## Calculated maximum zone-centre phonon frequency without LO shift and mean nearest-neighbour distance for crystals of two elements

The values in the following table are the maximum zone-centre phonon frequency without LO shift and mean nearest-neighbour distance of 10 crystals of two elements. I obtained them from PET-OMat-S calculations carried out in UPET. Of the quantities listed, only the mean atomic mass is not a calculated value, because it is given by the formula.

| crystal | structure | max. phonon at Γ, no LO shift (cm⁻¹) | mean nearest-neighbour distance (Å) | mean atomic mass (u) |
|---|---|---|---|---|
| TiC | P6_3mc | 643.88 | 2.0671 | 29.94 |
| SrP6 | Pm-3m | 555.51 | 2.3354 | 39.07 |
| Ge3N4 | P31c | 849.90 | 1.8507 | 39.13 |
| CuO | rock salt | 302.11 | 2.1222 | 39.77 |
| FePd | P3m1 | 239.97 | 2.5836 | 81.13 |
| AgSe | zinc blende | 153.17 | 2.5835 | 93.42 |
| LiPt | CsCl type | 424.30 | 2.5556 | 101.01 |
| HfCo | CsCl type | 162.41 | 2.7349 | 118.71 |
| LuSe | rock salt | 182.05 | 2.8183 | 126.97 |
| Zr2Ta3 | R-3m | 156.18 | 2.9118 | 145.06 |

I find the highest maximum zone-centre phonon frequency without LO shift for Ge3N4 and the lowest for AgSe, at 849.90 cm⁻¹ and 153.17 cm⁻¹ respectively. A higher maximum zone-centre phonon frequency without LO shift mostly goes with a smaller mean nearest-neighbour distance in this table. LuSe has a higher maximum zone-centre phonon frequency without LO shift than AgSe (182.05 cm⁻¹ against 153.17 cm⁻¹), yet its mean nearest-neighbour distance is larger: 2.8183 Å against 2.5835 Å.